# Formation energy, volume per atom and density of crystals that contain titanium

For this exercise I calculated the formation energy, volume per atom and density of 9 crystals that contain titanium with MS0, running VASP, and collected the results in the table below. The mean atomic mass in the table is not a result of the calculations. It follows from the formula alone.

```
crystal   structure  formation energy (eV/atom)  volume per atom (Å³)  mean atomic mass (u)  density (g/cm³)
MgTiO3          R-3                      -3.212                  10.3                  24.0             3.89
HfTiN2O        I4mm                      -2.216                  15.6                  54.1             5.75
Ti2N2O       Cmc2_1                      -1.946                  16.5                  27.9             2.82
HfTiSe4        P2_1                      -1.117                  22.2                  90.4             6.75
HfTi3Se8         P1                      -1.063                  21.7                  79.5             6.09
TiSe2        P2_1/c                      -1.014                  21.1                  68.6             5.40
TiRu      CsCl type                      -0.887                  14.5                  74.5             8.55
TiVGe        P4/nmm                      -0.666                  14.8                  57.1             6.41
ZrTiGe       P4/nmm                      -0.477                  18.3                  70.6             6.42
```

As a rule, where the volume per atom is larger, the mean atomic mass is higher too. Compare Ti2N2O with TiRu: with volume per atom values of 16.5 Å³ and 14.5 Å³, the volume per atom of Ti2N2O is larger. Its mean atomic mass, however, is lower, at 27.9 u against 74.5 u.